A data brief on crystals of three elements: elastic constant C12, elastic constant C44 and longitudinal speed of sound

For 10 crystals of three elements, the elastic constant C12, elastic constant C44 and longitudinal speed of sound were calculated with PET-OMAD-S, using UPET 0.3.1, and are listed in the table.

```
crystal      structure  C12 (GPa)  C44 (GPa)  longitudinal speed of sound (km/s)
InBN2            I-42d     132.20      168.3                                 7.6
Lu3InC           Pm-3m      36.49       58.3                                 4.1
Li2MoO4         spinel      60.53       58.2                                 6.0
Al2SbP            R-3m      54.62       43.6                                 5.3
Ga3InAs4         P-4m2      25.24       41.7                                 4.4
GeBiTe2           R-3m      29.47       40.0                                 3.1
CdSnN2             R3m      89.81       33.0                                 4.9
Al4Sb3As           R3m      33.80       25.8                                 4.7
MgAgBi    half-Heusler      47.81       21.9                                 3.1
KCuO            I4/mmm      31.69        8.7                                 4.1
```

The highest elastic constant C12 in the table belongs to InBN2, at 132.20 GPa, and the lowest to Ga3InAs4, at 25.24 GPa. In most cases, a crystal whose elastic constant C12 is higher also has a higher longitudinal speed of sound. For MgAgBi and Ga3InAs4, the relation is reversed. The elastic constant C12 of MgAgBi is higher (47.81 GPa against 25.24 GPa), but its longitudinal speed of sound is lower (3.1 km/s against 4.4 km/s).